**Table of electron affinity, minimum direct gap and ionisation energy for films that contain cadmium**

For 13 films that contain cadmium, the electron affinity, minimum direct gap and ionisation energy were calculated with PBE0@PBE using GPAW 26.7.0, and the results are collected in the table below. The geometries used here were obtained from an earlier relaxation with r2SCAN.

| crystal | crystal structure | film | electron affinity (eV) | minimum direct gap (eV) | ionisation energy (eV) |
|---|---|---|---|---|---|
| CsCdBr3(10-10) | P6_3/mmc | 19.8 Å | 2.085 | 4.879 | 6.96 |
| BaCd2P2(10-11) | P-3m1 | 3.4 Å | 2.146 | 2.433 | 4.58 |
| BaCdAsF(100) | P4/nmm | 4.4 Å | 2.284 | 2.102 | 4.39 |
| Cd2TeSe(100) | Pmn2_1 | 4.4 Å | 2.982 | 3.646 | 6.63 |
| CaCd2P2(11-20) | P-3m1 | 8.6 Å | 3.036 | 1.981 | 5.02 |
| MgCdSeS(11-20) | P3m1 | 6.2 Å | 3.083 | 3.883 | 6.97 |
| Cd4PbS5(010) | C2/m | 3.9 Å | 3.113 | 3.468 | 6.58 |
| ZnCd2Te2Se(010) | Imm2 | 8.8 Å | 3.508 | 2.577 | 6.08 |
| Cd2HgTe2S(010) | Imm2 | 6.7 Å | 3.615 | 2.403 | 6.02 |
| Cd2HgS3(11-20) | P3m1 | 6.2 Å | 3.779 | 2.994 | 6.77 |
| CdSe(110) | zinc blende | 8.6 Å | 3.825 | 2.841 | 6.67 |
| Cd2Sn3O8(100) | C2/m | 10.6 Å | 3.964 | 4.031 | 7.99 |
| Cd5HgS6(010) | Cm | 18.9 Å | 4.215 | 2.638 | 6.85 |

The minimum direct gap and the ionisation energy broadly move together: crystals with a larger minimum direct gap mostly show a higher ionisation energy. The tendency does not hold for Cd2TeSe(100) and Cd5HgS6(010). The minimum direct gap is 3.646 eV for Cd2TeSe(100) and 2.638 eV for Cd5HgS6(010), while the ionisation energy is 6.63 eV and 6.85 eV respectively, so the ionisation energy of Cd2TeSe(100) is lower. A second departure from the trend is found for Cd4PbS5(010) and CdSe(110). Although the minimum direct gap of Cd4PbS5(010) is larger (3.468 eV compared with 2.841 eV), its ionisation energy is lower, at 6.58 eV against 6.67 eV for CdSe(110). In terms of ionisation energy, the extremes are Cd2Sn3O8(100) (7.99 eV) and BaCdAsF(100) (4.39 eV).